Calculations with PET-MAD-S 1.6 in UPET supplied the surface energy and mean nearest-neighbour distance shown for the 13 films with (311) faces in this table.

| crystal | crystal structure | film | surface energy (J/m²) | mean nearest-neighbour distance (Å) |
|---|---|---|---|---|
| Mg(311) | fcc | 5.4 Å | 0.830 | 3.11 |
| Ag(311) | fcc | 4.9 Å | 1.086 | 2.79 |
| Ta(311) | bcc | 6.4 Å | 3.011 | 2.69 |
| Ir(311) | fcc | 13.9 Å | 2.934 | 2.65 |
| Ru(311) | fcc | 11.5 Å | 3.004 | 2.58 |
| AuGe2(311) | fluorite | 7.5 Å | 0.699 | 2.54 |
| Cu3Pt(311) | Cu3Au type | 4.4 Å | 1.991 | 2.50 |
| Rh(311) | fcc | 4.6 Å | 2.681 | 2.46 |
| Cu(311) | fcc | 7.5 Å | 1.862 | 2.45 |
| Al2Ru(311) | antifluorite | 12.2 Å | 1.803 | 2.44 |
| Al2Pd(311) | antifluorite | 3.6 Å | 1.651 | 2.42 |
| SrF2(311) | fluorite | 8.8 Å | 1.061 | 2.36 |
| Mn(311) | fcc | 13.6 Å | 3.459 | 2.33 |

Across these crystals, knowing the surface energy says little about the mean nearest-neighbour distance. No crystal here exceeds Mg(311) in mean nearest-neighbour distance, and none falls below Mn(311), whose value of 2.33 Å compares with 3.11 Å for Mg(311).